## How crystals of space group R3 compare in minimum direct gaps

For 13 crystals of space group R3, we calculated the minimum direct gaps. The calculations used r2SCAN and were carried out in VASP. The atomic positions and cells come from an earlier relaxation with PBE. The calculations did not produce the mean atomic mass. It follows from the formula of each crystal. These results say nothing about whether each crystal can be made. Some of them are purely theoretical.

| crystal | mean atomic mass (u) | minimum direct gap (eV) |
|---|---|---|
| Ge3Sn3N8 | 49.0 | 0.809 |
| InB2P3 | 38.2 | 0.916 |
| Sc3AlO6 | 25.8 | 5.005 |
| Na3PH6O7 | 12.8 | 5.358 |
| KNaNb2O6 | 34.4 | 4.433 |
| In6AsP5 | 76.6 | 0.759 |
| MgCdGe2O6 | 37.8 | 2.996 |
| Mg2HfSiO6 | 35.1 | 5.566 |
| Hf3Ge3N8 | 61.8 | 1.582 |
| AlGa6Sb7 | 92.7 | 0.336 |
| ScGa2InO6 | 39.5 | 3.289 |
| YGa2InO6 | 43.9 | 3.041 |
| LuSc3O6 | 40.6 | 5.014 |

Of all the crystals here, Mg2HfSiO6 has the largest minimum direct gap, at 5.566 eV. AlGa6Sb7 has the smallest, at 0.336 eV. The minimum direct gap and the mean atomic mass mostly pull in opposite directions. A larger minimum direct gap usually comes with a lower mean atomic mass. YGa2InO6 and InB2P3 go against this tendency. YGa2InO6 has the larger minimum direct gap, 3.041 eV against 0.916 eV. Yet its mean atomic mass is higher, 43.9 u against 38.2 u.